For 15 crystals of space group P-6m2, the elastic constant C44 and density are given in the following table. The values were obtained from calculations with PET-OMat-S in UPET.

| crystal | C44 (GPa) | density (g/cm³) |
|---|---|---|
| Ir9Mo | 85.8 | 20.7 |
| HfW5N6 | 160.7 | 15.6 |
| Ta4WN5 | 169.7 | 15.0 |
| V3Mn3Pb2 | 57.7 | 10.1 |
| Pb3Te2Se | 21.0 | 7.8 |
| ZrNb4C2N3 | 86.5 | 7.5 |
| Co3SiGe | 38.9 | 7.4 |
| TiNb3N4 | 174.3 | 7.3 |
| La2Co2I | 19.1 | 6.8 |
| Eu3BiP | 9.1 | 5.8 |
| Ti6NbCrC4 | 33.6 | 5.3 |
| MgZr4AlC2 | 36.8 | 5.0 |
| BaLa3Sb3S | 14.1 | 4.9 |
| KHgCO3F | 13.2 | 4.9 |
| Al9CdFeMo | 16.0 | 4.2 |

In general, the elastic constant C44 tends to be higher where the density is higher. This is a tendency, not a strict rule. The trend does not hold everywhere. Compared with TiNb3N4, Ir9Mo has a higher density (20.7 g/cm³ against 7.3 g/cm³), but its elastic constant C44 is lower (85.8 GPa against 174.3 GPa).

Another exception is seen when La2Co2I is compared with MgZr4AlC2. Although the density of La2Co2I is higher (6.8 g/cm³ versus 5.0 g/cm³), the elastic constant C44 of La2Co2I is lower, with 19.1 GPa against 36.8 GPa. The elastic constant C44 ranges from 9.1 GPa for Eu3BiP to 174.3 GPa for TiNb3N4.

Calculations like these are not able to show that every one of these crystals can be made. A number of them exist only on paper.